For 14 crystals of space group P-6m2, the densities of states near the Fermi level were computed with r2SCAN using GPAW, and the results are given in the table. The geometries come from an earlier relaxation with PBEsol. As a quantity determined by the formula, the mean atomic mass is not among the calculated results.

| crystal | mean atomic mass (u) | DOS within 0.2 eV of the Fermi level (states/eV per atom) |
|---|---|---|
| In2Ni3Cu | 78.2 | 0.5 |
| Al2NiCu | 44.1 | 0.4 |
| HfNbN2 | 74.9 | 0.4 |
| In2Ni3Pd | 85.4 | 0.8 |
| CaYGeH | 50.7 | 0.1 |
| NiPd2RuGe2 | 86.3 | 0.5 |
| In2Cu3Au | 102.9 | 0.2 |
| Y2TlP3 | 79.2 | 0.3 |
| ZrTiMoC | 61.8 | 0.9 |
| NaLaNi4Si2 | 56.6 | 0.7 |
| NiAuPd2Ge2 | 102.3 | 0.5 |
| NiPd2IrGe2 | 101.5 | 0.5 |
| Ni3Ge2 | 64.3 | 0.4 |
| TaNbN2 | 75.5 | 0.0 |

Knowing the mean atomic mass of a crystal in this table gives little indication of its density of states near the Fermi level. Values of the density of states near the Fermi level extend from 0.9 states/eV per atom in the case of ZrTiMoC to 0.0 states/eV per atom in the case of TaNbN2. A similar mean atomic mass, 74.9 u for HfNbN2 and 75.5 u for TaNbN2, does not imply a similar density of states near the Fermi level here, since the values are 0.4 states/eV per atom and 0.0 states/eV per atom.